### Point defects in crystals that contain silicon: density of states near the Fermi level and substitution energy

The table lists the density of states near the Fermi level and substitution energy of 14 point defects in crystals that contain silicon. All values were calculated with r2SCAN in VASP.

```
crystal	crystal structure	defect	DOS within 0.4 eV of the Fermi level (states/eV per atom)	substitution energy (eV)
Fe5SiB2	I4/mcm	Ni-doped, cell of 32 atoms	0.5	0.16
Ti2NiPtSi2	Pmn2_1	Ag-doped, cell of 24 atoms	0.5	2.77
CaPd2Si2	I4/mmm	Ge-doped, cell of 25 atoms	0.5	0.18
ZrWMo2Si4	Pmm2	Sc-doped, cell of 32 atoms	0.4	-1.25
TaSiC2	P3m1	V-doped, cell of 36 atoms	0.4	-0.12
NiSi	P2_13	Pt-doped, cell of 32 atoms	0.3	0.43
NbPt2Si3	Pmc2_1	Hf-doped, cell of 24 atoms	0.3	0.27
TiSi2	Cmcm	W-doped, cell of 30 atoms	0.3	1.97
Ni2Si3	P6_3/mmc	Pt-doped, cell of 30 atoms	0.3	-0.29
HfTi3Si8	Amm2	Ga-doped, cell of 36 atoms	0.2	-0.09
WSi2	I4/mmm	Pb-doped, cell of 48 atoms	0.2	8.49
NbSiC2	P3m1	N-doped, cell of 36 atoms	0.2	-1.29
Si7Ge	R3	Bi-doped, cell of 32 atoms	0.2	1.24
Si4Ge3Sn	P3m1	P-doped, cell of 32 atoms	0.2	0.53
```

Of all crystals listed, Pb-doped WSi2 has the highest substitution energy (8.49 eV). N-doped NbSiC2 has the lowest substitution energy (−1.29 eV). Knowing the density of states near the Fermi level of a crystal in this table does not help predict its substitution energy. Defect energies are given for neutral defects. The reference for exchanged atoms is the pure elements.